I ran PET-OMAD-S calculations in UPET for 16 crystals of space group Cm. The table gives their shear modulus, bulk modulus and mean nearest-neighbour distance.

| crystal | shear modulus (GPa) | bulk modulus (GPa) | mean nearest-neighbour distance (Å) |
|---|---|---|---|
| ZnAlRe2Mo2 | 83.4 | 217.84 | 2.624 |
| TaMoSi2Ge2 | 123.3 | 171.52 | 2.640 |
| TaNbMo2As8 | 80.0 | 136.96 | 2.562 |
| ScAl2B5P8 | 59.2 | 100.04 | 2.066 |
| InB5Sb5As | 52.7 | 88.21 | 2.252 |
| AlInB4Sb6 | 38.4 | 72.85 | 2.346 |
| Al3Ga3Sb2P4 | 37.9 | 68.75 | 2.401 |
| Ga5InAs3P3 | 36.8 | 68.14 | 2.401 |
| Al2Ga4SbAs5 | 35.5 | 61.17 | 2.468 |
| Zn5CdTeSe3S2 | 25.7 | 60.70 | 2.408 |
| Ge11Sn | 35.4 | 59.66 | 2.466 |
| SiGe9Sn2 | 33.2 | 59.05 | 2.467 |
| Mg6Cd2SeS7 | 15.5 | 54.83 | 2.463 |
| Mg5HgSe2S4 | 14.7 | 52.89 | 2.475 |
| Cd2TeSe | 13.7 | 44.95 | 2.692 |
| ScNbSi2Te8 | 19.5 | 30.31 | 2.695 |

The shear modulus of TaMoSi2Ge2 is the highest here, 123.3 GPa. The shear modulus of Cd2TeSe is the lowest, 13.7 GPa. Crystals with a higher bulk modulus mostly have a higher shear modulus as well. It is a tendency, not a strict rule.

Against this, Mg5HgSe2S4 has a higher bulk modulus than ScNbSi2Te8 (52.89 GPa against 30.31 GPa). Its shear modulus, 14.7 GPa, is lower than that of ScNbSi2Te8, 19.5 GPa. Split the table by whether the crystals contain molybdenum. The 3 that do average 95.6 GPa in shear modulus, the others 32.2 GPa.